The calculations used PBE as implemented in VASP 6.6.1. They were carried out for 14 crystals of space group P6/mmm. The table gives the resulting density and volume per atom. Unlike the other columns, the mean atomic mass is fixed by the formula.

| crystal | density (g/cm³) | volume per atom (Å³) | mean atomic mass (u) |
|---|---|---|---|
| Ba2Ca | 3.11 | 56.0 | 104.9 |
| Ca4Au | 3.23 | 36.8 | 71.5 |
| PdSn2Se5 | 3.26 | 47.0 | 92.3 |
| Rb2HgBr3 | 3.32 | 51.0 | 101.9 |
| Zr2H3 | 3.70 | 16.6 | 37.1 |
| Ca2PbSe3 | 4.72 | 30.7 | 87.4 |
| ScGa3As2 | 5.51 | 20.3 | 67.3 |
| Ga2PtS4 | 5.74 | 19.1 | 66.1 |
| InSe2 | 5.87 | 25.7 | 90.9 |
| Hf4Cl3 | 9.00 | 21.6 | 117.2 |
| TaAs | 10.82 | 19.6 | 127.9 |
| ScTa2 | 11.33 | 19.9 | 135.6 |
| Ta4In3 | 12.98 | 19.5 | 152.6 |
| Rh2Ir | 15.21 | 14.5 | 132.7 |

Where the volume per atom is larger, the density is mostly lower. Hf4Cl3 does not fit this pattern when set beside Zr2H3. Its volume per atom is larger, 21.6 Å³ against 16.6 Å³. Its density is higher, 9.00 g/cm³ against 3.70 g/cm³. Despite a larger volume per atom, Hf4Cl3 has the higher density. This follows from its mean atomic mass of 117.2 u. The corresponding value for Zr2H3 is 37.1 u. The mass ratio exceeds the volume ratio. The tendency also fails for ScTa2 relative to Ga2PtS4. Here ScTa2 is the crystal with the larger volume per atom, 19.9 Å³ as opposed to 19.1 Å³. Its density, however, is higher than that of Ga2PtS4, with 11.33 g/cm³ as opposed to 5.74 g/cm³. Comparison: ScTa2 against Ga2PtS4. The volume per atom is larger for ScTa2. Its mean atomic mass is also larger, 135.6 u against 66.1 u. Density equals mean atomic mass divided by volume per atom. The mass difference is the reason ScTa2 is denser. Rh2Ir has the highest density of the table, 15.21 g/cm³. Ba2Ca has the lowest, 3.11 g/cm³. Split the table into the 3 crystals that contain tantalum and the others. The mean density is 11.71 g/cm³ in the first group. It is 5.70 g/cm³ in the second.